We look at 14 crystals of space group Im-3m. Their shear modulus, Debye temperature and lattice parameter a were calculated with r2SCAN. The code was the unnamed code.

```json
[
  {"crystal": "TaW7", "shear modulus (GPa)": 147.84, "elastic Debye temperature (K)": 367.7, "a (Å)": 6.3639},
  {"crystal": "Al4Co3Ru", "shear modulus (GPa)": 141.90, "elastic Debye temperature (K)": 661.7, "a (Å)": 5.7424},
  {"crystal": "W3MoO12", "shear modulus (GPa)": 134.18, "elastic Debye temperature (K)": 635.9, "a (Å)": 7.5895},
  {"crystal": "Al3GaCo4", "shear modulus (GPa)": 125.97, "elastic Debye temperature (K)": 619.9, "a (Å)": 5.6562},
  {"crystal": "Al4RhRu3", "shear modulus (GPa)": 117.33, "elastic Debye temperature (K)": 534.5, "a (Å)": 5.9603},
  {"crystal": "AlGa3Co4", "shear modulus (GPa)": 97.67, "elastic Debye temperature (K)": 497.9, "a (Å)": 5.6769},
  {"crystal": "Sc4Al3Ru", "shear modulus (GPa)": 62.00, "elastic Debye temperature (K)": 487.6, "a (Å)": 6.6557},
  {"crystal": "Sc4AlRu3", "shear modulus (GPa)": 61.07, "elastic Debye temperature (K)": 404.9, "a (Å)": 6.4730},
  {"crystal": "Th4AsP3", "shear modulus (GPa)": 38.73, "elastic Debye temperature (K)": 232.6, "a (Å)": 7.1653},
  {"crystal": "Th4As3P", "shear modulus (GPa)": 36.79, "elastic Debye temperature (K)": 219.5, "a (Å)": 7.2582},
  {"crystal": "Y4In3Cu", "shear modulus (GPa)": 32.05, "elastic Debye temperature (K)": 256.0, "a (Å)": 7.4057},
  {"crystal": "La4MgZn3", "shear modulus (GPa)": 24.79, "elastic Debye temperature (K)": 225.6, "a (Å)": 7.6057},
  {"crystal": "Li4MgHg3", "shear modulus (GPa)": 17.08, "elastic Debye temperature (K)": 190.5, "a (Å)": 6.5883},
  {"crystal": "K4I3Cl", "shear modulus (GPa)": 7.87, "elastic Debye temperature (K)": 155.8, "a (Å)": 8.3831}
]
```

There is a tendency here. A higher shear modulus mostly means a higher Debye temperature. Compare TaW7 with Al4RhRu3. TaW7 has the higher shear modulus: 147.84 GPa against 117.33 GPa. Its Debye temperature is lower, though: 367.7 K against 534.5 K. Consider the 3 crystals that contain cobalt. On average their Debye temperature is 593.2 K. The remaining crystals average 337.3 K. The Debye temperature ranges from 155.8 K for K4I3Cl to 661.7 K for Al4Co3Ru.